For 11 point defects in crystals that contain molybdenum, the table gives the substitution energy, change in volume per atom and distance to the site's neighbours, as calculated with PBEsol in the unnamed code.

```
crystal     crystal structure                      defect  substitution energy (eV)  change in volume (%)  mean distance to neighbours (Å)
MoSiSn                 P3_212  Bi-doped, cell of 27 atoms                     1.829                 1.448                             2.87
NiMoP                   P-62m  Cu-doped, cell of 27 atoms                     1.107                 0.431                             2.57
W2MoSi4Ge2                 Cm  Zn-doped, cell of 27 atoms                     1.090                 0.474                             2.65
HfMoAs2                  Imm2  Sb-doped, cell of 36 atoms                     1.004                 1.115                             2.73
TiCoMo                   Ima2  Zn-doped, cell of 24 atoms                     0.916                 1.173                             2.55
ZrMoN2                  P-6m2   B-doped, cell of 36 atoms                     0.902                 0.622                             2.28
MoP2                   Cmc2_1  Ru-doped, cell of 36 atoms                     0.804                -0.317                             2.47
NbW2Mo2C5                P3m1  Ti-doped, cell of 40 atoms                     0.444                 0.037                             2.21
WMo3C4                   Imm2  Ta-doped, cell of 32 atoms                    -0.122                 0.559                             2.22
TaCo3Ni3Mo               Amm2  Ti-doped, cell of 32 atoms                    -0.352                -0.610                             2.53
Ta2WMoC4                 Amm2   N-doped, cell of 24 atoms                    -1.989                -0.484                             2.22
```

- Bi-doped MoSiSn has the largest distance to the site's neighbours in the table, 2.87 Å, and Ti-doped NbW2Mo2C5 the smallest, 2.21 Å.
- Distance to the site's neighbours and substitution energy mostly rise together: a larger distance to the site's neighbours usually means a higher substitution energy.
- Counterexample: Sb-doped HfMoAs2 and Cu-doped NiMoP. Distance to the site's neighbours: 2.73 Å and 2.57 Å. Substitution energy: 1.004 eV and 1.107 eV. So Sb-doped HfMoAs2 has the larger distance to the site's neighbours and yet the lower substitution energy.
- The 3 crystals that contain carbon have a mean distance to the site's neighbours of 2.22 Å, the others one of 2.58 Å.
- The distance to the site's neighbours of Ti-doped NbW2Mo2C5, 2.21 Å, is close to that of N-doped Ta2WMoC4, 2.22 Å. Their substitution energies, 0.444 eV and -1.989 eV, are not.

Each defect is neutral, and any atom added or removed is exchanged with its pure element.